**The distance to the site's neighbours and maximum gap near the Fermi level of point defects in crystals that contain tin**

The following table contains the distance to the site's neighbours and maximum gap near the Fermi level of 8 point defects in crystals that contain tin. These values were obtained by calculation with LDA, run in GPAW 26.7.0.

```
crystal    crystal structure                      defect  mean distance to neighbours (Å)  max. gap near the Fermi level (eV)
ZrSnS4                  Imma  Se-doped, cell of 24 atoms                            2.699                                0.20
SnSeS                      –                25% F, sheet                            2.402                                0.35
Si4Ge5Sn                 I-4  Al-doped, cell of 30 atoms                            2.444                                0.39
Sn2SeS3                 P3m1                     8.33% I                            2.990                                0.41
ZnSnP2                 I-42d  Au-doped, cell of 32 atoms                            2.387                                0.49
Si4SnC5                   Cm   N-doped, cell of 30 atoms                            1.886                                0.93
Ge5SnN8                 R-3m   C-doped, cell of 28 atoms                            2.032                                1.03
Mg2SiSnN4                I-4  Ge-doped, cell of 32 atoms                            1.862                                2.24
```

Of the crystals in the table, Sn2SeS3 with 8.33% I had the largest distance to the site's neighbours, at 2.990 Å, and Ge-doped Mg2SiSnN4 the smallest, at 1.862 Å. The table showed a tendency for the maximum gap near the Fermi level to be smaller in crystals where the distance to the site's neighbours was larger. This tendency did not hold for Sn2SeS3 with 8.33% I and SnSeS with 25% F. Although Sn2SeS3 with 8.33% I had the larger distance to the site's neighbours (2.990 Å against 2.402 Å), its maximum gap near the Fermi level of 0.41 eV was larger than the 0.35 eV of SnSeS with 25% F. The 3 crystals that contain sulfur had a mean distance to the site's neighbours of 2.697 Å, compared with 2.122 Å for the others. With almost the same distance to the site's neighbours (1.886 Å against 1.862 Å), N-doped Si4SnC5 and Ge-doped Mg2SiSnN4 still differed markedly in maximum gap near the Fermi level (0.93 eV against 2.24 eV).